The table lists volume per atom and longitudinal speed of sound for 12 crystals that contain carbon. All values were calculated at the SevenNet-0 level with SevenNet 0.13.0.

```
crystal           volume per atom (Å³)  longitudinal speed of sound (km/s)
Ti2Si3C5 (P3m1)                   11.4                               9.135
ZrSiC2 (P3m1)                     13.3                               7.738
TiTaNbC3 (P-3m1)                  11.0                               7.096
VW2MoC4 (Pmm2)                    10.2                               6.771
ZrTaCN (R-3m)                     11.9                               6.221
TaMo3C4 (Pm-3m)                   10.7                               6.105
HfTiAsC (P4/mmm)                  15.5                               6.016
ErVC2 (R-3m)                      11.8                               5.993
Hf4C3N (Pm-3m)                    12.3                               5.909
Ta2NbVC2 (P3m1)                   13.5                               5.140
RbHgCO3F (P-6m2)                  15.9                               3.560
Ge3SnPb3C (Cm)                    28.9                               2.812
```

Of all entries, Ge3SnPb3C has the largest volume per atom, 28.9 Å³. VW2MoC4 has the smallest one, 10.2 Å³. Crystals with a larger volume per atom mostly have a lower longitudinal speed of sound. ZrSiC2 and TaMo3C4 go against this tendency. ZrSiC2 has the larger volume per atom (13.3 Å³ against 10.7 Å³), but its longitudinal speed of sound is higher (7.738 km/s against 6.105 km/s). Compare ZrSiC2 and Ta2NbVC2. The volume per atom is almost equal (13.3 Å³ and 13.5 Å³). The longitudinal speed of sound is clearly different (7.738 km/s and 5.140 km/s).